This table covers 12 crystals of space group P4mm. Their density of states near the Fermi level, maximum atomic spin moment and degree of spin polarisation near the Fermi level were calculated with LDA (VWN) using FLEUR. The crystal structures had been relaxed with PBEsol before these calculations. Only the formula is needed for the mean atomic mass, which is therefore not a result of the calculations.

| crystal | mean atomic mass (u) | DOS within 0.2 eV of the Fermi level (states/eV per atom) | max. spin moment of an atom (μB) | degree of spin polarisation (%) |
|---|---|---|---|---|
| AlCoCuRu | 62.63 | 1.3 | 0.876 | 30 |
| MnFeCoPd | 69.03 | 1.2 | 2.596 | 41 |
| Co3NiCu5Pt | 74.83 | 1.1 | 1.621 | 65 |
| Fe3CoNiPt | 80.04 | 1.0 | 2.671 | 58 |
| MnCoPdPt | 103.84 | 1.0 | 3.548 | 54 |
| Mn3Rh3Sn2 | 88.87 | 1.0 | 2.826 | 0 |
| Al2CoNi3 | 48.16 | 1.0 | 0.363 | 27 |
| Fe4Co2NiPd | 63.29 | 1.0 | 2.756 | 67 |
| Fe2Ni3Pt3 | 109.13 | 1.0 | 2.936 | 54 |
| Mn5Co3NiPt | 70.53 | 0.9 | 3.187 | 47 |
| Mn3Ni3Sn2 | 72.29 | 0.8 | 2.643 | 2 |
| Al3CoNiIr | 65.13 | 0.5 | 0.157 | 4 |

Crystals with a larger maximum atomic spin moment tend to have a higher mean atomic mass as well. Compared with Co3NiCu5Pt, Fe4Co2NiPd has a larger maximum atomic spin moment, 2.756 μB against 1.621 μB. Even so, its mean atomic mass of 63.29 u is lower than that of Co3NiCu5Pt, 74.83 u. Among the 3 crystals that contain aluminium, the maximum atomic spin moment averages 0.465 μB. The remaining crystals average 2.754 μB.